## Computed volume per atom and formation energy for crystals of space group P6_3/mmc that contain gallium

Below are 8 crystals of space group P6_3/mmc that contain gallium with their volume per atom and formation energy, calculated with PBEsol using VASP 6.6.1. No calculation was needed for the mean atomic mass. It is fixed by each formula.

\begin{tabular}{lrrr}
\hline
crystal & volume per atom (Å³) & mean atomic mass (u) & formation energy (eV/atom) \\
\hline
Ga2Sn & 21.0 & 86.1 & 0.04 \\
YGa3 & 18.6 & 74.5 & -0.60 \\
Ti2Ga & 15.5 & 55.2 & -0.45 \\
Sc2GaN3 & 12.5 & 33.6 & -1.36 \\
GaGeN2 & 11.8 & 42.6 & 0.25 \\
GaNi2 & 11.4 & 62.4 & -0.37 \\
GaSiN2 & 11.3 & 31.5 & -0.02 \\
GaCN2 & 10.8 & 27.4 & 0.07 \\
\hline
\end{tabular}

As a rule, a larger volume per atom comes with a higher mean atomic mass here, with some exceptions. Compare Sc2GaN3 and GaNi2. The volume per atom is 12.5 Å³ for Sc2GaN3 and 11.4 Å³ for GaNi2, so Sc2GaN3 has the larger volume per atom. Still, its mean atomic mass of 33.6 u is lower than the 62.4 u of GaNi2.